### Crystals of space group P-3m1: calculated formation energy and volume per atom

Below are formation energy and volume per atom of 18 crystals of space group P-3m1. They come from PBEsol calculations run in VASP. Unlike the other columns, the mean atomic mass follows from the formula and was not calculated.

```
crystal	formation energy (eV/atom)	mean atomic mass (u)	volume per atom (Å³)
InAu3Pd4	0.167	141	18.8
Hg3Se2S	-0.082	132	22.1
Cu5AuSn6	-0.099	102	19.0
Ti3Ru2Os	-0.746	89	14.2
Ga3Te2S	-0.255	83	22.0
TaVC	-0.535	81	12.2
Cd3SeS2	-0.506	80	20.6
TaMo2C2N	-0.307	68	10.4
CoIr2Si6	-0.554	68	14.4
Mg3Pd2	-0.515	57	18.5
Zr6C5N	-1.126	52	12.6
YbLaAl2O6	-3.280	46	12.2
TiNbCrN3	-1.243	39	9.4
Al6NiCu2	-0.277	39	15.4
Ti4Al2PC	-0.705	36	14.9
CaMg2S3	-1.707	31	19.0
Li6Br3N	-1.179	30	15.9
Ca2HN	-0.819	24	15.8
```

The highest formation energy belongs to InAu3Pd4. The lowest belongs to YbLaAl2O6. The mean atomic mass and the formation energy tend to rise together.

One exception involves Ti3Ru2Os and Al6NiCu2. Of the two, Ti3Ru2Os has the higher mean atomic mass, 89 u to 39 u. Its formation energy, at −0.746 eV/atom, is lower than the −0.277 eV/atom of Al6NiCu2. YbLaAl2O6 and Ca2HN form one more exception. YbLaAl2O6 has the higher mean atomic mass of the two, 46 u against 24 u. Its formation energy is lower all the same, −3.280 eV/atom against −0.819 eV/atom. Averaged over the 3 crystals that contain aluminium, the formation energy is −1.421 eV/atom. The remaining crystals give −0.634 eV/atom.